This table gathers calculated values of effective electron mass and minimum direct gap for 14 crystals of two elements. The calculations used GLLB-SC and were run in GPAW 26.7.0. The geometries used here come from earlier relaxations with PBE. The mean atomic mass is set by the formula, not by the calculations.

```
crystal,structure,electron mass (mₑ),minimum direct gap (eV),mean atomic mass (u)
SiO2,C2,0.64,10.175,20.03
SiO2,rutile,0.44,8.234,20.03
MgO,rock salt,0.41,7.920,20.15
AlN,wurtzite,0.32,6.248,20.49
GeO2,Pbcn,0.24,3.265,34.88
Nb2O5,C2/c,1.57,4.957,37.97
ZrO2,Pnma,0.91,7.477,41.07
ZrO2,Pbcn,1.48,7.411,41.07
GaP,wurtzite,0.19,2.142,50.35
AlAs,zinc blende,0.33,3.126,50.95
MgSe,rock salt,0.33,4.489,51.64
Rb2S3,Cmc2_1,0.74,2.925,53.42
HfO2,P2_1/c,1.62,6.993,70.16
HgS,P3_221,0.63,3.216,116.33
```

- The minimum direct gap is largest for SiO2 (C2) (10.175 eV) and smallest for GaP (2.142 eV).
- Crystals with a larger minimum direct gap tend to have a lower mean atomic mass.
- Compare HfO2 and GeO2: the minimum direct gap is larger for HfO2 (6.993 eV against 3.265 eV), while the mean atomic mass of HfO2 is higher (70.16 u against 34.88 u).
- ZrO2 (Pnma) and AlN do not follow the tendency either, since ZrO2 (Pnma) has the larger minimum direct gap (7.477 eV vs. 6.248 eV) while its mean atomic mass is higher than that of AlN (41.07 u vs. 20.49 u).
- For GeO2 and HgS, the minimum direct gap is almost the same (3.265 eV and 3.216 eV), while the mean atomic mass differs markedly (34.88 u and 116.33 u).